Table of transverse speed of sound and Poisson's ratio for crystals that contain selenium

The table lists the transverse speed of sound and Poisson's ratio of 18 crystals that contain selenium, calculated with PBEsol in VASP 6.6.1. No calculation is needed for the mean atomic mass, which is determined by the formula.

| crystal | structure | transverse speed of sound (km/s) | mean atomic mass (u) | Poisson's ratio |
|---|---|---|---|---|
| Mg3CdSeS3 | Pmm2 | 2.3 | 45.1 | 0.36 |
| Mg2AlCuSe4 | I-42m | 2.2 | 56.9 | 0.35 |
| Ca3VSe4 | Pm-3m | 2.9 | 60.9 | 0.23 |
| Mn3BeSe4 | P-43m | 1.9 | 61.2 | 0.37 |
| Ge2SeS | R-3m | 3.1 | 64.1 | 0.20 |
| AlGa3Se6 | R3 | 2.1 | 71.0 | 0.35 |
| CaY2Se4 | P2/m | 2.5 | 76.3 | 0.23 |
| Ga2CuAgSe4 | I-4 | 2.1 | 78.3 | 0.34 |
| ZnCdSe4 | P2_1/c | 2.0 | 82.3 | 0.33 |
| Ag3PSe4 | Pmn2_1 | 1.4 | 83.8 | 0.38 |
| Cd3Se2S | P-3m1 | 2.2 | 87.9 | 0.31 |
| PdSe2 | Pa-3 | 1.8 | 88.1 | 0.38 |
| Cd4TeSe2S | P-42m | 1.7 | 95.9 | 0.36 |
| Ta2SeC | Imm2 | 3.4 | 113.2 | 0.23 |
| HfPt2TeSe5 | Cm | 1.5 | 121.2 | 0.26 |
| Hg4TeSe2S | P-42m | 1.3 | 140.0 | 0.38 |
| Cd2Hg3Te4Se | Imm2 | 1.4 | 141.6 | 0.35 |
| Hg4TeSe3 | Cmmm | 1.5 | 145.9 | 0.36 |

The Poisson's ratio and the transverse speed of sound tend to move in opposite directions across the table. Compare Mg3CdSeS3 and HfPt2TeSe5: the transverse speed of sound is higher for Mg3CdSeS3 (2.3 km/s as opposed to 1.5 km/s), yet the Poisson's ratio of Mg3CdSeS3 is higher, at 0.36 against 0.26. Crystals that contain tellurium, of which there are 5, have a mean transverse speed of sound of 1.5 km/s. The rest average 2.3 km/s. Of the crystals listed, Ta2SeC has the highest transverse speed of sound (3.4 km/s) and Hg4TeSe2S the lowest (1.3 km/s).